**Crystals of space group Pmm2: mean nearest-neighbour distance, minimum optical phonon frequency, formation energy and maximum zone-centre phonon frequency without LO shift**

Given: the mean nearest-neighbour distance, minimum optical phonon frequency, formation energy and maximum zone-centre phonon frequency without LO shift of 9 crystals of space group Pmm2, as calculated with PET-OMat-S in UPET.

| crystal | mean nearest-neighbour distance (Å) | min. optical phonon at Γ (cm⁻¹) | formation energy (eV/atom) | max. phonon at Γ, no LO shift (cm⁻¹) |
|---|---|---|---|---|
| ZrNbW2N4 | 2.1833 | 153.81 | -0.76 | 629.10 |
| AlCu4Ag3 | 2.6612 | 73.14 | 0.02 | 242.87 |
| Y2ScAsN4 | 2.2099 | -344.98 | -1.04 | 522.07 |
| NiCuPdSn | 2.6909 | 79.12 | -0.20 | 216.79 |
| TiAlAg6 | 2.8481 | 58.03 | 0.02 | 200.37 |
| ZrTiMo2Si4 | 2.5579 | -49.58 | -0.34 | 391.32 |
| MnCoCu5Pd | 2.5432 | 112.47 | 0.03 | 254.29 |
| MnCo2Ni | 2.4568 | 143.94 | 0.02 | 264.95 |
| Ta3Al3Ru2 | 2.6742 | -51.69 | -0.33 | 332.12 |

Where the formation energy is higher, the maximum zone-centre phonon frequency without LO shift tends to be lower. The tendency does not hold for MnCoCu5Pd against NiCuPdSn. With a formation energy of 0.03 eV/atom against -0.20 eV/atom, MnCoCu5Pd still has a maximum zone-centre phonon frequency without LO shift of 254.29 cm⁻¹, which is higher than the 216.79 cm⁻¹ of NiCuPdSn. At 0.03 eV/atom, the formation energy of MnCoCu5Pd is the highest. At -1.04 eV/atom, that of Y2ScAsN4 is the lowest. Read each negative value in the table as an imaginary frequency. If one appears, the structure is not stable as given. Such calculations leave open whether every crystal here can be made. Some exist only on paper.